Surface energy and band gap for a set of films that contain gallium

Here we present surface energy and band gap for 10 films that contain gallium, all calculated with PBE in VASP.

| crystal | crystal structure | film | surface energy (J/m²) | band gap (eV) |
|---|---|---|---|---|
| GaBAs2(11-20) | R3m | 7.5 Å | 0.440 | 0.65 |
| Ga3B2SbAs4(11-20) | R3m | 7.7 Å | 0.216 | 0.84 |
| K3GaP2(110) | C2/c | 14.6 Å | 0.200 | 1.15 |
| Ga2AsP(100) | Pmn2_1 | 7.9 Å | 0.536 | 1.57 |
| Ga3AlN4(010) | C2/m | 6.0 Å | 1.777 | 0.00 |
| Ga2SbAs(010) | Pmc2_1 | 7.3 Å | 0.384 | 0.38 |
| AlGaPN(11-20) | P3m1 | 7.1 Å | 0.366 | 1.06 |
| AlGaCo2(110) | P4/mmm | 6.1 Å | 1.813 | 0.00 |
| Ga2InN3(010) | Cm | 10.0 Å | 1.404 | 0.82 |
| Ga2CO(11-20) | P3m1 | 5.0 Å | 1.177 | 0.00 |

As a general tendency, the surface energy is lower in crystals whose band gap is larger. Compare Ga2AsP(100) and Ga3B2SbAs4(11-20): the band gap is larger for Ga2AsP(100) (1.57 eV against 0.84 eV), while the surface energy of Ga2AsP(100) is higher (0.536 J/m² against 0.216 J/m²). Another counterexample comes from Ga2InN3(010) and Ga2SbAs(010). Although Ga2InN3(010) shows the larger band gap of the two, at 0.82 eV against 0.38 eV, its surface energy is higher, with 1.404 J/m² for Ga2InN3(010) and 0.384 J/m² for Ga2SbAs(010).